### Films with (001) faces and their calculated electron affinity, ionisation energy and band gap

All values of electron affinity, ionisation energy and band gap in the table refer to 13 films with (001) faces and were computed with Quantum ESPRESSO at the PBE level.

```
crystal        crystal structure             film  electron affinity (eV)  ionisation energy (eV)  band gap (eV)
CsAgCl2(001)                Cmcm            5.8 Å                     2.6                   5.460           2.85
BaO2(001)                 I4/mmm            6.9 Å                     1.8                   4.367           2.57
CaZnF4(001)               I4_1/a           11.2 Å                     3.4                   8.341           4.96
TaAlO4(001)                 C2/m           18.6 Å                     3.0                   6.846           3.88
ScNbO4(001)               I4_1/a            5.3 Å                     3.4                   7.114           3.74
Sc2AlN3(001)                Immm           13.9 Å                     2.7                   3.407           0.70
TeO2(001)             P2_12_12_1           13.2 Å                     3.9                   6.929           3.00
CoSbS(001)                 P2_13           11.7 Å                     4.5                   4.709           0.17
ZrTiO4(001)                 P2/c            7.7 Å                     3.7                   6.203           2.47
Ba2PbO4(001)              I4/mmm            6.7 Å                     2.3                   3.754           1.45
KNa2AuO2(001)               Pnnm            7.9 Å                     1.8                   3.002           1.16
RuTe2(001)                  Pa-3            9.7 Å                     4.3                   4.766           0.45
Ge(001)                 P4_32_12  5.3 Å, H-capped                     3.5                   5.217           1.76
```

Of all entries, CaZnF4(001) shows the largest band gap, 4.96 eV, and CoSbS(001) the smallest, 0.17 eV. In general, a higher ionisation energy goes along with a larger band gap in this set. For CoSbS(001) and KNa2AuO2(001) the tendency does not hold. With 4.709 eV, the ionisation energy of CoSbS(001) is higher than the 3.002 eV of KNa2AuO2(001), yet its band gap, 0.17 eV, is smaller than 1.16 eV.